Table of density and volume per atom for crystals of space group Cmmm that contain oxygen

The table lists the density and volume per atom of 10 crystals of space group Cmmm that contain oxygen, calculated with rigid-ion Morse in LAMMPS. Mean atomic masses are obtained from the chemical formula, not from the calculations.

| crystal | density (g/cm³) | mean atomic mass (u) | volume per atom (Å³) |
|---|---|---|---|
| BaSrZr2O6 | 5.74 | 50.34 | 14.57 |
| Ba3ZrTi2O9 | 6.11 | 49.53 | 13.47 |
| Ca3ZrSn2O9 | 4.92 | 39.52 | 13.33 |
| Ba2SrTi3O9 | 5.72 | 43.32 | 12.57 |
| Zr3SiO8 | 5.12 | 35.81 | 11.61 |
| Ti3SnO8 | 4.99 | 32.53 | 10.83 |
| Zr2SiGeO8 | 5.28 | 34.26 | 10.78 |
| GeSnO4 | 6.64 | 42.56 | 10.64 |
| ZrGe3O8 | 5.91 | 36.43 | 10.23 |
| Si3SnO8 | 4.98 | 27.58 | 9.19 |

In this set, Si3SnO8 has the smallest volume per atom, 9.19 Å³, and BaSrZr2O6 the largest, 14.57 Å³. As a tendency, the volume per atom is larger for the crystals with a higher mean atomic mass.

The tendency fails for GeSnO4 and Zr3SiO8. Although GeSnO4 has the higher mean atomic mass, 42.56 u against 35.81 u, its volume per atom of 10.64 Å³ is smaller than the 11.61 Å³ of Zr3SiO8. Crystals that contain barium, 3 in this table, reach a mean volume per atom of 13.54 Å³. The remaining crystals have a mean of 10.94 Å³.